For each of 18 crystals that contain oxygen, the effective hole mass, formation energy and density were calculated with rSCAN using VASP and are given in the table below.

| crystal | structure | hole mass (mₑ) | formation energy (eV/atom) | density (g/cm³) |
|---|---|---|---|---|
| KClO3 | P2_1/m | 6.5 | -0.83 | 2.443 |
| SnSiO4 | C2 | 1.9 | -2.25 | 3.313 |
| Al3InO4 | Amm2 | 1.0 | -2.38 | 3.872 |
| Al2O3 | R-3c | 1.1 | -3.40 | 4.011 |
| YPO4 | I4_1/amd | 2.8 | -3.37 | 4.288 |
| Ca2TaAlO6 | P4/mmm | 1.2 | -3.33 | 5.534 |
| ZrTiO4 | R-3m | 0.7 | -3.41 | 5.569 |
| Ba4CaO5 | I4/m | 1.0 | -2.83 | 5.652 |
| Zr2GeSnO8 | Cmm2 | 1.9 | -2.76 | 5.912 |
| ZrSnO3 | P4mm | 0.5 | -2.66 | 5.954 |
| ScTaO4 | Cmmm | 2.1 | -3.48 | 6.747 |
| LiBiO3 | R-3 | 3.0 | -1.35 | 7.057 |
| TaAlSn2O6 | P4/mmm | 0.4 | -2.35 | 7.520 |
| SrHfO3 | I4/mcm | 2.2 | -3.76 | 7.713 |
| Hf2GeSnO8 | Cmm2 | 1.8 | -2.84 | 8.125 |
| Tl3AsO3 | R3m | 1.0 | -0.96 | 8.308 |
| BaHf2PbO6 | Amm2 | 1.6 | -3.31 | 9.287 |
| HfTiPb2O6 | R3m | 0.6 | -2.74 | 9.296 |

Of all entries, KClO3 has the highest formation energy (-0.83 eV/atom). The lowest belongs to SrHfO3 (-3.76 eV/atom). The data give no clear link between the formation energy and the density. With a formation energy of -3.33 eV/atom for Ca2TaAlO6 and -3.31 eV/atom for BaHf2PbO6, the two are almost equal in formation energy. Their density, at 5.534 g/cm³ and 9.287 g/cm³, is not.